**Effective electron mass and minimum direct gap of crystals that contain titanium: calculated values**

Calculations with LDA in VASP provided the effective electron mass and minimum direct gap of the 7 crystals that contain titanium collected in the following table. The crystal structures used in these calculations had previously been relaxed with r2SCAN. The column for mean atomic mass is derived from the composition of each crystal rather than from the calculations.

| crystal | structure | electron mass (mₑ) | mean atomic mass (u) | minimum direct gap (eV) |
|---|---|---|---|---|
| Ba3ZrTi2O9 | Amm2 | 0.66 | 49.5 | 2.202 |
| TiRuO3 | R3c | 1.31 | 39.4 | 0.426 |
| SrTiGa2O6 | R32 | 1.10 | 37.1 | 1.966 |
| SrTiAl2O6 | P4/mmm | 0.87 | 28.5 | 0.834 |
| TiSi2GeO8 | Immm | 1.04 | 25.4 | 1.477 |
| TiSiC2 | P6_3mc | 0.66 | 25.0 | 1.125 |
| TiSiO4 | P6_3mc | 2.74 | 23.3 | 4.034 |

Within this table, the effective electron mass and the mean atomic mass show no clear relation to each other.